Crystals that contain nitrogen: minimum direct gaps

In the following table, 8 crystals that contain nitrogen are compared by their minimum direct gaps. These values come from calculations with r2SCAN in VASP. For the relaxation of the crystal structures, PBEsol was used, a different method from the one behind these values. Unlike the other columns, the mean atomic mass was not calculated in the runs but simply worked out from the formula.

```
crystal            minimum direct gap (eV)  mean atomic mass (u)
In3Si6N11 (P4bm)                     0.290                 33.35
Al2Ga4P3N3 (Cm)                      0.318                 38.98
GaInN2 (P-4m2)                       0.669                 53.14
YScAl2N4 (P4/mmm)                    0.888                 30.48
Sc2InN3 (Immm)                       2.072                 41.13
Al2InBN4 (Cm)                        2.203                 29.45
Y2GaBN4 (Pm)                         2.274                 39.30
GaAlN2 (P-6m2)                       2.388                 31.18
```

Comparing the minimum direct gap with the mean atomic mass does not show a clear pattern in this table.